Band gap, ionisation energy and electron affinity across films that contain gallium

Using the unnamed code with HISS, we computed the band gap, ionisation energy and electron affinity of 9 films that contain gallium. The table summarizes the results. Prior to these calculations, each structure was relaxed using HSE06.

```
crystal,crystal structure,film,band gap (eV),ionisation energy (eV),electron affinity (eV)
Ga2GeTe(110),I-42d,12.6 Å,1.3,5.15,3.830
RbGaSbH(11-20),P3m1,10.9 Å,2.1,4.45,2.341
GaBiO3(001),Pcca,5.0 Å,4.3,6.44,2.179
GaAg2BS4(100),I-4,8.2 Å,3.2,6.78,3.627
Al2Ga3SbP4(11-20),R3m,7.9 Å,1.7,5.71,3.979
Ga2O3(100),Pbcn,11.0 Å,5.1,8.14,3.075
Zn2GaNO2(100),Cmc2_1,4.8 Å,3.8,6.55,2.796
Ga2In2Te5S(010),Cm,8.3 Å,2.3,6.19,3.847
SrAlGaSe4(100),P4/nbm,3.8 Å,3.7,6.67,2.946
```

Of all entries, Ga2O3(100) has the largest band gap, at 5.1 eV, and Ga2GeTe(110) the smallest, at 1.3 eV. Broadly, a larger band gap goes with a higher ionisation energy in this set. Despite a band gap of 4.3 eV, larger than the 3.2 eV of GaAg2BS4(100), GaBiO3(001) has an ionisation energy of 6.44 eV, which is lower than the 6.78 eV of GaAg2BS4(100).